### Crystals of space group Pm-3m: longitudinal speed of sound, mean nearest-neighbour distance, density and bulk modulus

Below are longitudinal speed of sound, mean nearest-neighbour distance, density and bulk modulus of 10 crystals of space group Pm-3m. All values were calculated with PBE+D3(BJ) using CP2K 2026.2.

| crystal | longitudinal speed of sound (km/s) | mean nearest-neighbour distance (Å) | density (g/cm³) | bulk modulus (GPa) |
|---|---|---|---|---|
| K3LiI4 | 2.73 | 3.408 | 3.3 | 14 |
| Sn4AsP3 | 4.71 | 2.805 | 6.0 | 77 |
| Sr3BiN | 4.14 | 2.828 | 5.7 | 45 |
| Sr3BiP | 3.81 | 3.101 | 4.4 | 33 |
| Ba3PbO | 3.42 | 2.994 | 6.2 | 37 |
| Sn4As3P | 4.39 | 2.856 | 6.5 | 72 |
| Sr3PbO | 3.97 | 2.806 | 5.8 | 43 |
| KLi3I4 | 3.05 | 3.146 | 3.8 | 19 |
| Ca3PbO | 4.84 | 2.621 | 5.0 | 54 |
| Sr3BiAs | 3.57 | 3.158 | 4.6 | 30 |

Sn4AsP3 has the highest bulk modulus in the table, 77 GPa, and K3LiI4 the lowest, 14 GPa. Where the bulk modulus is higher, the longitudinal speed of sound is usually higher too. Compare Sn4AsP3 with Ca3PbO: bulk modulus 77 GPa and 54 GPa, longitudinal speed of sound 4.71 km/s and 4.84 km/s. Here the higher bulk modulus comes with the lower longitudinal speed of sound. Replacing one element by its heavier group neighbours lowers the bulk modulus each time: Ca3PbO 54 GPa, Sr3PbO 43 GPa, Ba3PbO 37 GPa.